For this report I calculated the outward shift of the neighbours and maximum shift of a host atom of 10 cadmium vacancies with PET-OMat-S+D3(BJ), using UPET 0.3.1, and the results are collected in the table.

```
crystal    crystal structure                                                                                defect  mean outward shift of neighbours (Å)  max. shift of a host atom (Å)
MgCd4Te4S                 Cm                                            Cd vacancy (site 4 of 4), cell of 29 atoms                                 -0.43                           0.44
Ga2CdSe4                 I-4                   Cd vacancy, +3% biaxial strain in the (001) plane, cell of 34 atoms                                 -0.30                           0.35
ZnCd3S4                 P3m1  Cd vacancy (site 2 of 3), −2.4% biaxial strain in the (0001) plane, cell of 31 atoms                                 -0.28                           0.29
MgCd5Se6                P3m1                                            Cd vacancy (site 1 of 5), cell of 47 atoms                                 -0.23                           0.27
Cd6SeS5                   Cm                                            Cd vacancy (site 4 of 6), cell of 23 atoms                                 -0.22                           0.38
Cd3Te2Se                P3m1                                  Cd vacancy (next to 3 Se and 1 Te), cell of 23 atoms                                 -0.20                           0.41
Cd5Se2S3                 R3m                                            Cd vacancy (site 2 of 5), cell of 29 atoms                                 -0.18                           0.46
MgZn2CdO4                 Pm                                                          Cd vacancy, cell of 31 atoms                                  0.07                           0.34
CdBiBrO2              P2_1/m                                                          Cd vacancy, cell of 29 atoms                                  0.17                           0.62
CsCdF3      cubic perovskite                                                          Cd vacancy, cell of 39 atoms                                  0.18                           0.18
```

The outward shift of the neighbours ranges from -0.43 Å for the Cd vacancy in MgCd4Te4S to 0.18 Å for the Cd vacancy in CsCdF3. As far as this table shows, the maximum shift of a host atom does not follow the outward shift of the neighbours in any obvious way. I split the table into the 4 crystals that contain sulfur and the rest. The first group has a mean outward shift of the neighbours of -0.28 Å, the second one of -0.05 Å.